# Table of mean nearest-neighbour distance, formation energy and density for crystals that contain zinc

I ran SevenNet-0 calculations in SevenNet for 8 crystals that contain zinc. The table gives their mean nearest-neighbour distance, formation energy and density.

```
crystal     structure  mean nearest-neighbour distance (Å)  formation energy (eV/atom)  density (g/cm³)
Zn2Al3GaO8       R-3m                                1.947                      −2.442            4.848
ZnCuO2          I-42d                                1.986                      −0.921            5.516
MgZn2O3            R3                                1.996                      −1.872            4.551
Mg3ZnCdO5          Cm                                2.016                      −2.079            4.179
MgZn3Cd2O6       P31m                                2.024                      −1.501            5.422
CaZn2O3        I4/mmm                                2.116                      −1.841            5.255
Zn4Se3S            Pm                                2.427                      −0.735            4.832
Mg2ZnCdTe4       P3m1                                2.776                      −0.689            4.536
```

The largest mean nearest-neighbour distance belongs to Mg2ZnCdTe4, with 2.776 Å. The smallest belongs to Zn2Al3GaO8, with 1.947 Å. Crystals with a larger mean nearest-neighbour distance mostly have a higher formation energy as well. It is a tendency, not a strict rule. Against this, Mg3ZnCdO5 has a larger mean nearest-neighbour distance than ZnCuO2 (2.016 Å against 1.986 Å). Its formation energy, −2.079 eV/atom, is lower than that of ZnCuO2, −0.921 eV/atom. ZnCuO2 has a mean nearest-neighbour distance of 1.986 Å and MgZn2O3 one of 1.996 Å, nearly the same. The formation energy is −0.921 eV/atom for ZnCuO2 but −1.872 eV/atom for MgZn2O3.